Computed band gap and effective hole mass of crystals that contain lutetium

The following table covers 8 crystals that contain lutetium. It shows their calculated band gap and effective hole mass, obtained with WC in FLEUR. A different method, PBEsol, was used to relax the structures first. One column needs no calculation at all. The mean atomic mass comes straight from the chemical formula.

\begin{tabular}{lrrr}
\hline
crystal & band gap (eV) & mean atomic mass (u) & hole mass (mₑ) \\
\hline
Lu2GaInO6 (P-3m1) & 1.109 & 63 & 0.560 \\
LuScO3 (P3m1) & 3.533 & 54 & 0.854 \\
GdLuO3 (P3m1) & 3.205 & 76 & 0.962 \\
GdLuO3 (P-3m1) & 3.174 & 76 & 0.992 \\
LuNbO4 (P-4m2) & 1.395 & 55 & 1.439 \\
LuSc2InN4 (P2/m) & 0.628 & 54 & 0.351 \\
LuYO3 (P3m1) & 4.180 & 62 & 0.888 \\
LuAlGa2O6 (R3) & 3.166 & 44 & 1.940 \\
\hline
\end{tabular}

Knowing the band gap of a crystal here tells us little about its effective hole mass. The two are not clearly related.